### Calculated density of states near the Fermi level and maximum atomic spin moment of point defects in crystals that contain iron

The table below gives density of states near the Fermi level and maximum atomic spin moment for 7 point defects in crystals that contain iron, calculated with LDA using GPAW. The crystal structures were relaxed beforehand with a different method, PBE.

\begin{tabular}{lrrrr}
\hline
crystal & crystal structure & defect & DOS within 0.4 eV of the Fermi level (states/eV per atom) & max. spin moment of an atom (μB) \\
\hline
HfFe2 & cubic Laves & 12.5\% Zr & 0.96 & 1.72 \\
Al2Fe3Mo3C2 & P-4m2 & 16.7\% Cr & 0.96 & 1.61 \\
FeRh & CsCl type & 25\% Mn & 1.12 & 3.42 \\
FeB & Pnma & 25\% Co & 0.80 & 1.18 \\
Fe7Co & Im-3m & Pt-doped, cell of 32 atoms & 0.92 & 2.39 \\
FeCu2GeS4 & I-42m & Al-doped, cell of 32 atoms & 0.42 & 3.08 \\
Fe & bcc & Ag-doped, cell of 32 atoms & 1.04 & 2.19 \\
\hline
\end{tabular}

FeRh with 25% Mn has the highest density of states near the Fermi level in the table, at 1.12 states/eV per atom. The lowest density of states near the Fermi level belongs to Al-doped FeCu2GeS4, at 0.42 states/eV per atom. Within this set, there is no clear link between maximum atomic spin moment and density of states near the Fermi level.